For 14 crystals of space group Pm that contain tellurium, the lattice parameter b and density given below were calculated with r2SCAN+rVV10 in VASP.

| crystal | b (Å) | density (g/cm³) |
|---|---|---|
| Sn4TeSe3S4 | 3.79 | 5.22 |
| Ge4Te2SeS | 3.93 | 5.36 |
| Sn4Te2Se3SO2 | 3.74 | 5.42 |
| Ge4Te3S | 4.08 | 5.62 |
| GeSnTeSe | 4.11 | 5.91 |
| Sn4Te2SeS | 4.23 | 5.97 |
| ZrMoTe2Se2 | 3.26 | 6.64 |
| Mo4Te7Se | 3.52 | 7.46 |
| ReSnTe2Se2 | 3.51 | 7.71 |
| Pb4Bi4Te5Se5 | 4.36 | 7.83 |
| VWMo2Te8 | 3.52 | 7.91 |
| Pb4Te2SeS | 4.43 | 7.94 |
| W4Te3Se4S | 3.37 | 9.05 |
| Pt2Te2SeS | 3.87 | 9.54 |

The smallest lattice parameter b, 3.26 Å, belongs to ZrMoTe2Se2, and the largest, 4.43 Å, to Pb4Te2SeS. Between the lattice parameter b and the density of these crystals there is no clear connection. Crystals that contain molybdenum, 3 in number, average 3.43 Å in lattice parameter b, while the remainder average 3.95 Å. The lattice parameter b increases steadily down the group in Ge4Te2SeS 3.93 Å, Sn4Te2SeS 4.23 Å, Pb4Te2SeS 4.43 Å.

Some of the crystals considered exist only on paper, and calculations of this kind cannot show whether all of them can be made.